### Band gap and effective hole mass of crystals that contain oxygen

For 15 crystals that contain oxygen we calculated the band gap and effective hole mass with r2SCAN, using GPAW 26.7.0. The results are collected in the table below. The mean atomic mass is listed for reference only. It is taken from the formula and was not calculated.

```
crystal     structure  mean atomic mass (u)  band gap (eV)  hole mass (mₑ)
Pb2O3          P2_1/c                  92.5            1.4             2.2
Ba2Bi2O5       P2_1/c                  85.8            2.3             1.4
HfTiPb2O6        P4mm                  73.7            2.8             0.6
LaHfAlPbO6      F-43m                  64.8            3.7             0.9
Ag3AsO3           R3c                  63.8            2.1             1.1
RbScHf2O6        Amm2                  58.3            3.9             1.8
HfSn3O8          Pmmm                  55.2            2.4             1.6
ZrHf2SiO8        Cmmm                  50.4            3.2             2.3
LaAl2BiO6       I-42m                  49.8            3.0             1.2
Hf2SiGeO8       I-4m2                  48.8            5.7             2.6
Ti4Pb2O9F2       C2/m                  46.3            2.7             2.1
HfSiO4         I4_1md                  45.1            4.0             1.8
Y12SiO20          I23                  42.9            3.5             1.7
MgZnCdO3           P1                  41.7            1.5             0.9
Ca2ZnO3         P-6m2                  32.3            1.9             2.0
```

Comparing the effective hole mass column with the mean atomic mass column, we find no clear pattern between the two.